The Young's modulus and transverse speed of sound of crystals that contain tin from calculation

For each of 9 crystals that contain tin, we calculated the Young's modulus and transverse speed of sound with PBEsol, using VASP 6.6.1, and the results are collected in the table below.

| crystal | Young's modulus (GPa) | transverse speed of sound (km/s) |
|---|---|---|
| SrSn2PbO6 (P4/mmm) | 227 | 3.41 |
| WSn3O8 (Immm) | 208 | 3.28 |
| MgZnGeSnO6 (R3) | 197 | 3.57 |
| ZnGeSn2O6 (R3) | 141 | 2.82 |
| HfTi2SnO8 (P2) | 135 | 2.93 |
| IrSn2 (fluorite) | 102 | 1.83 |
| SiSn (P-6m2) | 92 | 2.84 |
| SnP3 (R-3m) | 72 | 2.55 |
| InAgSn (P3m1) | 44 | 1.39 |

A higher transverse speed of sound and a higher Young's modulus tend to go together in these crystals, even if not every crystal fits the pattern. Not every pair follows this pattern. Compare MgZnGeSnO6 and SrSn2PbO6: MgZnGeSnO6 has the higher transverse speed of sound, 3.57 km/s to 3.41 km/s, and still its Young's modulus, 197 GPa, is lower than the 227 GPa of SrSn2PbO6. Averaged over the 5 crystals that contain oxygen, the Young's modulus is 182 GPa. For the remaining crystals the average is 78 GPa.